What follows is a table of 14 crystals that contain cadmium. The density and mean nearest-neighbour distance in it were calculated at the PBEsol+U level with Quantum ESPRESSO 7.5.

| crystal | structure | density (g/cm³) | mean nearest-neighbour distance (Å) |
|---|---|---|---|
| KCdF3 | cubic perovskite | 4.09 | 2.3780 |
| ZnCd3S4 | P-43m | 4.72 | 2.4153 |
| CdS | zinc blende | 4.83 | 2.5264 |
| AlCdSbSe | R3m | 4.97 | 2.5451 |
| MgZn2CdO4 | Amm2 | 5.10 | 1.9922 |
| ZnCd3Te2S2 | Cmm2 | 5.40 | 2.5144 |
| Zn3CdSe4 | P-4m2 | 5.45 | 2.4707 |
| Cd4Se3S | P-43m | 5.46 | 2.5772 |
| ZnCd3Te4 | P-43m | 5.79 | 2.7159 |
| ZnCdO2 | Cmmm | 5.96 | 2.0241 |
| CdO | zinc blende | 6.56 | 2.1938 |
| CdO | wurtzite | 6.57 | 2.1888 |
| HgCdSe2 | P-4m2 | 6.88 | 2.6399 |
| MgCd2O3 | P-3m1 | 6.96 | 2.2460 |

In this set, MgCd2O3 has the highest density, 6.96 g/cm³, and KCdF3 the lowest, 4.09 g/cm³. Mean nearest-neighbour distance and density don't seem to be connected in any obvious way here. The 5 crystals that contain oxygen have a mean density of 6.23 g/cm³, and the rest have a mean of 5.29 g/cm³.